Table of minimum direct gaps for crystals that contain antimony

This page collects the minimum direct gaps of 17 crystals that contain antimony, as calculated with HSE06@PBE in GPAW 26.7.0. For the structures, we used geometries relaxed with r2SCAN+D3(BJ). The mean atomic mass was worked out from the formula of each crystal, not from the calculations.

| crystal | minimum direct gap (eV) | mean atomic mass (u) |
|---|---|---|
| SbF5 (P6_3/mmc) | 6.6 | 36.1 |
| SbPO4 (P2_1/m) | 5.9 | 36.1 |
| SbAsO4 (P2_1/m) | 4.8 | 43.4 |
| Ge3Sb2O9 (P6_3/m) | 4.7 | 43.2 |
| SbI3 (R-3) | 2.6 | 125.6 |
| SbSBr (Pnma) | 2.6 | 77.9 |
| BiSbS2I2 (Pmn2_1) | 2.4 | 108.1 |
| AuSbP2Se6 (C2) | 1.8 | 85.5 |
| Sb4Se3S3 (Pmc2_1) | 1.6 | 82.0 |
| InSbSe3 (R3m) | 0.8 | 94.7 |
| Bi5SbTe5Se4 (P3m1) | 0.7 | 141.4 |
| Bi2Sb2Te5Se (Pm) | 0.6 | 137.8 |
| Bi3SbTeSe3S2 (Cm) | 0.6 | 117.7 |
| BiSbTe2Se (Cm) | 0.5 | 133.0 |
| Sb6Te4Se4S (Cm) | 0.4 | 105.9 |
| BiSb3Te5Se (Cm) | 0.4 | 129.1 |
| Bi5SbTe7Se2 (P3m1) | 0.3 | 147.9 |

- Of all the entries, SbF5 comes out with the largest minimum direct gap (6.6 eV) and Bi5SbTe7Se2 with the smallest minimum direct gap (0.3 eV).
- On the whole, crystals with a larger minimum direct gap have a lower mean atomic mass, though the trend is not strict.
- One exception is Bi5SbTe5Se4 against Sb6Te4Se4S: Bi5SbTe5Se4 has the larger minimum direct gap (0.7 eV against 0.4 eV), yet its mean atomic mass is higher, at 141.4 u compared with 105.9 u.
- Taking only the 3 crystals that contain oxygen, the mean minimum direct gap is 5.1 eV. For the others it is 1.6 eV.

It should be kept in mind that this sort of calculation does not establish whether the crystals can be made, and some are purely hypothetical.